### Computed minimum direct gaps of crystals that contain zinc

In this experiment 8 crystals that contain zinc were calculated with LDA in GPAW 26.7.0, and their minimum direct gaps are set out below. Structural relaxation preceded these calculations and was done with PBEsol. The column of mean atomic mass derives from the formula alone, not from the calculations.

| crystal | minimum direct gap (eV) | mean atomic mass (u) |
|---|---|---|
| ZnBeHgTe3 (P3m1) | 0.41 | 110 |
| Zn2BeHgTe4 (C2) | 0.87 | 106 |
| Zn2TeS (P3m1) | 0.17 | 73 |
| ZnSe (zinc blende) | 1.18 | 72 |
| Zn3Cd3SeS5 (P3m1) | 1.05 | 64 |
| ZnCdGeSnO6 (R3) | 1.59 | 47 |
| Zn4SiGeO8 (I-4) | 2.38 | 35 |
| ZnSiN2 (Pna2_1) | 3.70 | 30 |

Of the crystals in the table, ZnSiN2 has the largest minimum direct gap, at 3.70 eV, and Zn2TeS the smallest, at 0.17 eV. Sorting the table by mean atomic mass shows the minimum direct gap decreasing for the most part.

ZnBeHgTe3 and Zn2TeS do not fit the pattern. With 110 u, ZnBeHgTe3 has a higher mean atomic mass than Zn2TeS with 73 u, yet the minimum direct gap of ZnBeHgTe3 (0.41 eV) is larger than that of Zn2TeS (0.17 eV). A mean minimum direct gap of 0.48 eV is found for the 3 crystals that contain tellurium, and of 1.98 eV for the rest.